**Table of band gaps for crystals of space group Cmmm that contain oxygen**

Calculations with WC in FLEUR provided the band gaps of the 8 crystals of space group Cmmm that contain oxygen listed here. The crystal structures were relaxed beforehand with PBE. The mean atomic mass is not a calculated result but follows directly from the formula.

```
crystal  band gap (eV)  mean atomic mass (u)
Ir3O8             0.00                 64.06
GePbO4            0.00                 57.30
HfSnO4            2.07                 60.20
Ta2O5             2.14                 63.13
TiSiO4            1.03                 23.32
RhIrO4            0.00                 59.85
Si3CO8            1.96                 18.69
NbCrO4            0.00                 34.82
```

No clear link between the band gap and the mean atomic mass is apparent in these data.